The values of mean nearest-neighbour distance and formation energy in this table are calculated, not measured. They come from PBE runs in VASP 6.6.1 for 12 crystals of four elements.

```
crystal      structure  mean nearest-neighbour distance (Å)  formation energy (eV/atom)
Sr2MgReS6        Fm-3m                               2.5740                     -0.9639
Ti4GaBiC2        P-6m2                               2.3428                     -0.6560
Co6PdPtSi8          R3                               2.3554                     -0.5020
ZnGaHgP2          P2/m                               2.5499                      0.1081
Al3B3AsP5         Pmm2                               2.1363                     -0.2206
AlGa3Sb2P6          P1                               2.4285                     -0.1649
KHf2BiSe6       P4/mmm                               2.7884                     -0.8149
Zn3Cd2TeSe4       Imm2                               2.5746                     -0.6071
PdPtTe2Se2          Pm                               2.6164                     -0.3421
CaZnAsI            R3m                               2.7928                     -0.9570
SrNbAl2O6          R32                               1.9689                     -2.6238
LiNb2AgO6           R3                               1.9635                     -2.2326
```

CaZnAsI has the largest mean nearest-neighbour distance in the table, at 2.7928 Å. LiNb2AgO6 has the smallest, at 1.9635 Å. The formation energy and the mean nearest-neighbour distance show no clear relation in this table.